Using SIESTA with PBEsol, we computed the density of states near the Fermi level and maximum atomic spin moment of 9 point defects in crystals that contain iron, and the table reports the results. Prior to these calculations, the structures were relaxed with r2SCAN.

<table>
<tr><th>crystal</th><th>crystal structure</th><th>defect</th><th>DOS within 0.4 eV of the Fermi level (states/eV per atom)</th><th>max. spin moment of an atom (μB)</th></tr>
<tr><td>Ba3FeBi2O9</td><td>P-3m1</td><td>O interstitial, cell of 31 atoms</td><td>0.1</td><td>3.60</td></tr>
<tr><td>Ba2NbFeO6</td><td>P4/mmm</td><td>16.7% Cl</td><td>0.3</td><td>3.41</td></tr>
<tr><td>Sr2Fe2Se2OF2</td><td>I4/mmm</td><td>Fe interstitial, cell of 37 atoms</td><td>0.4</td><td>3.47</td></tr>
<tr><td>MnFeNi3Pd3</td><td>Pmmm</td><td>16.7% Li</td><td>0.7</td><td>3.70</td></tr>
<tr><td>Fe5SiB2</td><td>I4/mcm</td><td>Ni-doped, cell of 32 atoms</td><td>0.8</td><td>2.17</td></tr>
<tr><td>FeCo2Ge</td><td>Heusler</td><td>25% Ni</td><td>0.9</td><td>2.88</td></tr>
<tr><td>Mn2Fe3Ni7</td><td>Fmmm</td><td>14.3% Ag</td><td>0.9</td><td>3.29</td></tr>
<tr><td>AlFe3</td><td>Fm-3m</td><td>25% Pb</td><td>0.9</td><td>2.55</td></tr>
<tr><td>Fe2N</td><td>P-31m</td><td>O-doped, cell of 27 atoms</td><td>1.1</td><td>2.64</td></tr>
</table>

The maximum atomic spin moment and the density of states near the Fermi level broadly move in opposite directions: a larger maximum atomic spin moment usually goes with a lower density of states near the Fermi level. Compared with Ba2NbFeO6 with 16.7% Cl, MnFeNi3Pd3 with 16.7% Li has a larger maximum atomic spin moment (3.70 μB versus 3.41 μB) but a density of states near the Fermi level that is higher (0.7 states/eV per atom versus 0.3 states/eV per atom), contrary to the general tendency. The tendency likewise fails for FeCo2Ge with 25% Ni and Ni-doped Fe5SiB2. At 2.88 μB, the maximum atomic spin moment of FeCo2Ge with 25% Ni is larger than the 2.17 μB of Ni-doped Fe5SiB2, while its density of states near the Fermi level, at 0.9 states/eV per atom, is higher than that of Ni-doped Fe5SiB2 (0.8 states/eV per atom).